### Table of surface energy and mean nearest-neighbour distance for films with (100) faces

We have now calculated the surface energy and mean nearest-neighbour distance for 10 films with (100) faces, using PET-OMat-S in UPET 0.3.1, and the results are collected in the table.

| crystal | crystal structure | film | surface energy (J/m²) | mean nearest-neighbour distance (Å) |
|---|---|---|---|---|
| Cu2GeSe2S(100) | Cmc2_1 | 5.8 Å | 0.18 | 2.31 |
| Mg2ZnSe2S(100) | Cmc2_1 | 6.2 Å | 0.46 | 2.46 |
| In5SbP4(100) | I-4m2 | 6.4 Å | 0.53 | 2.60 |
| BaNi2As2(100) | I4/mmm | 8.2 Å | 0.53 | 2.52 |
| InAg3(100) | C2/m | 15.1 Å | 0.56 | 2.91 |
| Si5Ge4C(100) | Imm2 | 7.5 Å | 0.98 | 2.20 |
| TiAlPdAs(100) | Pmn2_1 | 3.6 Å | 1.06 | 2.43 |
| PdPtSi2(100) | Pmn2_1 | 3.5 Å | 1.09 | 2.44 |
| CeMn2Ge2(100) | I4/mmm | 7.9 Å | 1.53 | 2.54 |
| Sc4AlN5(100) | I4/m | 3.5 Å | 1.56 | 2.06 |

The mean nearest-neighbour distance ranges from 2.06 Å for Sc4AlN5(100) up to 2.91 Å for InAg3(100). Knowing the surface energy of a crystal in this table tells us little about its mean nearest-neighbour distance.